## Comparison of bismuth-doped crystals that contain selenium by substitution energy and distance to the site's neighbours

This entry collects 10 bismuth-doped crystals that contain selenium. For each one, the substitution energy and distance to the site's neighbours were calculated with rev-vdW-DF2, and the runs were done in VASP 6.6.1.

| crystal | crystal structure | defect | substitution energy (eV) | mean distance to neighbours (Å) |
|---|---|---|---|---|
| TaMoSe2S2 | P-6m2 | Bi-doped, cell of 24 atoms | 4.63 | 2.70 |
| TaWMo2Se8 | P-6m2 | Bi-doped, cell of 36 atoms | 4.18 | 2.85 |
| ZrMoTe2Se2 | P3m1 | Bi-doped, cell of 24 atoms | 2.28 | 3.04 |
| GaInSe2 | P3m1 | Bi-doped, cell of 32 atoms | 1.93 | 2.93 |
| InSe | P-6m2 | Bi-doped, cell of 32 atoms | 1.86 | 2.89 |
| NbSe2 | P-6m2 | Bi-doped, cell of 36 atoms | 1.75 | 3.09 |
| WMo3Te4Se4 | P3m1 | Bi-doped, cell of 48 atoms | 1.29 | 2.89 |
| TaMoTe2Se2 | P-6m2 | Bi-doped, cell of 24 atoms | 1.21 | 2.91 |
| GaIn3Te2Se2 | P3m1 | Bi-doped, cell of 32 atoms | 1.21 | 2.93 |
| SnSeS | P3m1 | Bi-doped, cell of 24 atoms | 0.99 | 2.76 |

Knowing the substitution energy of a crystal here tells you little about its distance to the site's neighbours, because the two do not track each other in any clear way. A mean distance to the site's neighbours of 2.82 Å is found for the 3 crystals that contain tantalum, against 2.93 Å for the remaining ones. All defects here carry no charge. Their energies refer to atoms exchanged with the pure elements.